### The maximum atomic spin moment and gap between filled and empty levels of point defects in crystals that contain magnesium from calculation

The following table gives 9 point defects in crystals that contain magnesium together with their maximum atomic spin moment and gap between filled and empty levels, as obtained from WC calculations run in SIESTA. Before these calculations, the structures had been relaxed with another method, r2SCAN.

| crystal | crystal structure | defect | max. spin moment of an atom (μB) | gap between filled and empty levels (eV) |
|---|---|---|---|---|
| MgTe | wurtzite | Fe-doped, cell of 48 atoms | 3.377 | 0.000 |
| MgSe | wurtzite | Ge-doped, cell of 48 atoms | 1.118 | 0.000 |
| Mg2Zn3O5 | Imm2 | 20% N | 0.776 | 0.000 |
| MgZn2CdO4 | Pm | 12.5% N | 0.583 | 0.000 |
| MgIn2O4 | spinel | Mg vacancy, cell of 27 atoms | 0.467 | 0.000 |
| Mg4ZnO5 | C2/m | Ag-doped, cell of 30 atoms | 0.387 | 0.222 |
| MgInAg2F7 | Imma | Hg-doped, cell of 44 atoms | 0.310 | 0.000 |
| Mg6ZnCdO8 | P2/m | Mg vacancy (site 4 of 4), cell of 31 atoms | 0.245 | 0.000 |
| MgSiO3 | R-3 | Ga-doped, cell of 40 atoms | 0.108 | 0.000 |

The maximum atomic spin moment ranges from 0.108 μB for Ga-doped MgSiO3 up to 3.377 μB for Fe-doped MgTe. In this table the maximum atomic spin moment and the gap between filled and empty levels show no clear relation to each other. Taking the mean maximum atomic spin moment of the 6 crystals that contain oxygen gives 0.428 μB, and the same mean for all the others gives 1.602 μB.